Table: minimum optical phonon frequency, maximum zone-centre phonon frequency without LO shift and net spin moment per atom of crystals that contain potassium

Entries: 6 crystals that contain potassium. Columns: minimum optical phonon frequency, maximum zone-centre phonon frequency without LO shift and net spin moment per atom, as calculated with r2SCAN in VASP 6.6.1.

| crystal | min. optical phonon at Γ (cm⁻¹) | max. phonon at Γ, no LO shift (cm⁻¹) | net moment per atom (μB) |
|---|---|---|---|
| KGdO2 (R-3m) | 100 | 466.3 | 1.750 |
| KVF3 (cubic perovskite) | 107 | 486.8 | 0.600 |
| KCrO2 (R-3m) | 140 | 561.3 | 0.750 |
| K2RhF6 (P-3m1) | 63 | 591.8 | 0.111 |
| K2NiO2 (I4/mmm) | 88 | 837.4 | 0.400 |
| KCrH3 (cubic perovskite) | 181 | 1091.2 | 0.800 |

The net spin moment per atom is largest for KGdO2 and smallest for K2RhF6, at 1.750 μB and 0.111 μB. As a rule, though not without exceptions, a crystal with a higher minimum optical phonon frequency also has a larger net spin moment per atom. The comparison between KCrO2 and KGdO2 breaks the pattern. The minimum optical phonon frequency is 140 cm⁻¹ for KCrO2 and 100 cm⁻¹ for KGdO2, but the net spin moment per atom of KCrO2, 0.750 μB, is smaller than the 1.750 μB found for KGdO2. Averaged over the 3 crystals that contain oxygen, the net spin moment per atom is 0.967 μB, against 0.504 μB for the remaining ones.